# Calculated mean nearest-neighbour distance, formation energy and lattice parameter c for crystals of space group I-42d that contain sulfur

Each of the 10 crystals of space group I-42d that contain sulfur in the table was calculated with PET-OMat-S+D3(BJ) in UPET, and the columns give the mean nearest-neighbour distance, formation energy and lattice parameter c that came out.

```
crystal,mean nearest-neighbour distance (Å),formation energy (eV/atom),c (Å)
Cd2TeS,2.6204,-0.5039,12.32
Cd2SeS,2.5699,-0.6154,11.96
InAgS2,2.4948,-0.4874,11.24
LiInS2,2.4115,-1.0469,11.14
CuInS2,2.3405,-0.5472,11.06
AgGaS2,2.3495,-0.5767,10.37
CuBS2,2.0102,-0.4569,8.92
SiS2,2.1400,-0.7510,8.72
AgBS2,2.0837,-0.3472,8.53
LiBS2,2.0387,-0.9421,8.05
```

In this table the mean nearest-neighbour distance and the formation energy show no clear relation to each other. Of the crystals in the table, 3 contain silver. Their mean formation energy is −0.4704 eV/atom, while the others have a mean of −0.6948 eV/atom.